### Formation energy and Young's modulus of crystals of space group Amm2

For 13 crystals of space group Amm2, the formation energy and Young's modulus were calculated with PET-MAD-S 1.6. The program used was UPET. The table below shows the results. Some of these crystals exist only on paper. Calculations like these do not show which of them can be made.

| crystal | formation energy (eV/atom) | Young's modulus (GPa) |
|---|---|---|
| In2Ag2Te3Se | -0.35 | 26 |
| MgCd2HgTe4 | -0.62 | 29 |
| Mg2Cd2Te3Se | -0.89 | 35 |
| CdHg3SeS3 | -0.37 | 36 |
| MgCd2HgSe4 | -0.81 | 42 |
| MgCd2HgS4 | -0.89 | 43 |
| Zn3CdSeS3 | -0.90 | 70 |
| Zn4TeSe3 | -0.78 | 72 |
| AlGaIn2SbAs3 | -0.36 | 75 |
| PdPtGe | -0.47 | 82 |
| Al3GaSbAs2P | -0.49 | 94 |
| Sc4Zr2VTe2 | -0.62 | 95 |
| MgRu6As2P2 | -0.43 | 206 |

For these crystals, the Young's modulus and the formation energy are not related in any obvious way. Among these crystals, the Young's modulus ranges from 26 GPa for In2Ag2Te3Se to 206 GPa for MgRu6As2P2. The series MgCd2HgS4 43 GPa, MgCd2HgSe4 42 GPa, MgCd2HgTe4 29 GPa differs in one element only, which moves down a group of the periodic table. Along the series the Young's modulus decreases at every step.